### Band gaps for a set of crystals of space group I4_1md

We calculated the band gaps of 7 crystals of space group I4_1md with AM05. The calculations used VASP. The table gives the results. Structural relaxation was done separately, with PBEsol. Mean atomic masses are taken from the formula alone.

<table>
<tr><th>crystal</th><th>mean atomic mass (u)</th><th>band gap (eV)</th></tr>
<tr><td>SnSiO4</td><td>35.13</td><td>2.5</td></tr>
<tr><td>TiSiO4</td><td>23.32</td><td>1.5</td></tr>
<tr><td>PdF4</td><td>36.48</td><td>0.7</td></tr>
<tr><td>WSiO4</td><td>45.99</td><td>0.2</td></tr>
<tr><td>VSiO4</td><td>23.84</td><td>0.2</td></tr>
<tr><td>WMoSi2Ge2</td><td>80.20</td><td>0.0</td></tr>
<tr><td>NbAs</td><td>83.91</td><td>0.0</td></tr>
</table>

The band gap largely runs against the mean atomic mass. Crystals with a higher mean atomic mass mostly show a smaller band gap. An exception is PdF4. Its mean atomic mass of 36.48 u is higher than the 23.84 u of VSiO4. Its band gap of 0.7 eV is larger than the 0.2 eV of VSiO4.